Calculations with PBEsol in VASP 6.6.1 provide the density of states near the Fermi level and defect formation energy of 14 point defects in crystals that contain tantalum, which are set out in the table below.

| crystal | crystal structure | defect | DOS within 0.4 eV of the Fermi level (states/eV per atom) | defect formation energy (eV) |
|---|---|---|---|---|
| HfTa4C5 | C2/m | N interstitial, cell of 31 atoms | 0.3 | 3.6 |
| ZrTaC2 | Pmm2 | C vacancy (site 3 of 6), cell of 23 atoms | 0.3 | 0.8 |
| ScTaC2 | R-3m | Sc vacancy, cell of 27 atoms | 0.3 | 8.1 |
| LiTa2AgTe6 | C2/m | Te vacancy (next to 2 Li, 3 Ta and 7 Te), cell of 29 atoms | 0.3 | 1.9 |
| ZrTa2C3 | P-3m1 | Ta-on-Zr antisite, cell of 24 atoms | 0.3 | 0.8 |
| Ta3NbC4 | Pmmm | Nb-on-Ta antisite (site 1 of 2), cell of 32 atoms | 0.3 | 0.0 |
| Ta6AlSiC4 | P-6m2 | Al interstitial, cell of 49 atoms | 0.4 | 2.9 |
| LiTa2S4 | – | S vacancy (6-fold site), sheet, cell of 27 atoms | 0.4 | 3.9 |
| TaNbC2 | P-6m2 | Ta interstitial, cell of 33 atoms | 0.4 | 4.7 |
| TaMoCN | P-6m2 | Mo-on-Ta antisite (next to 6 N), cell of 32 atoms | 0.4 | 0.8 |
| TaWMoN3 | P3m1 | N vacancy (next to 3 Ta and 3 W), cell of 23 atoms | 0.4 | 2.3 |
| TiTaAl4 | Amm2 | Ti vacancy, cell of 35 atoms | 0.4 | 2.0 |
| Ti2TaAl5 | P4/mmm | Ta-on-Ti antisite (next to 12 Al), cell of 32 atoms | 0.5 | 0.6 |
| TaNb5As6 | P-6m2 | Nb vacancy (site 2 of 3), cell of 35 atoms | 0.5 | 4.1 |

Within this set, the Sc vacancy in ScTaC2 has the highest defect formation energy, at 8.1 eV, whereas the Nb-on-Ta antisite in Ta3NbC4 has the lowest defect formation energy, at 0.0 eV. The density of states near the Fermi level offers little guidance as to the defect formation energy here, since the two show no clear connection across the table. The defects considered here are neutral, and their energies refer to atoms exchanged with the pure elements.